Crystals that contain tungsten and their elastic constant C13 and Young's modulus

So what's in the table: 17 crystals that contain tungsten, with elastic constant C13 and Young's modulus for each, worked out using MACE-MPA-0 in MACE 0.3.16.

| crystal | structure | C13 (GPa) | Young's modulus (GPa) |
|---|---|---|---|
| VWC2 | P-3m1 | 273 | 547 |
| Nb2WCN2 | P3m1 | 230 | 346 |
| CoRu2W | P-6m2 | 227 | 289 |
| TaW2CN2 | P3m1 | 207 | 308 |
| Co2RhW | P4/mmm | 198 | 402 |
| W2MoO9 | P-3m1 | 159 | 279 |
| TiNi2W | P4/mmm | 158 | 189 |
| Ti2WMoC2 | P3m1 | 156 | 230 |
| NbCo6W | P-6m2 | 155 | 292 |
| AlW2 | P4_2/mnm | 150 | 257 |
| NbW4Si9Ge | I4mm | 144 | 427 |
| WMoN2 | P3m1 | 127 | 144 |
| Cu5W | R-3c | 119 | 144 |
| CoWSi2Ge2 | P4/mmm | 101 | 231 |
| Li2ZrWO6 | P4/m | 49 | 182 |
| HfWS4 | I-4 | 16 | 21 |
| HfWSe8 | P422 | 7 | 73 |

Of all the crystals listed, VWC2 comes out with the highest elastic constant C13, 273 GPa, while HfWSe8 has the lowest, 7 GPa. In most cases, a crystal with a higher elastic constant C13 also has a higher Young's modulus. It doesn't hold for CoRu2W compared with NbW4Si9Ge. Its elastic constant C13 is higher (227 GPa against 144 GPa), yet its Young's modulus, at 289 GPa, is lower than that of NbW4Si9Ge, at 427 GPa. Take the 4 crystals that contain carbon: mean elastic constant C13 216 GPa. The others: mean elastic constant C13 124 GPa.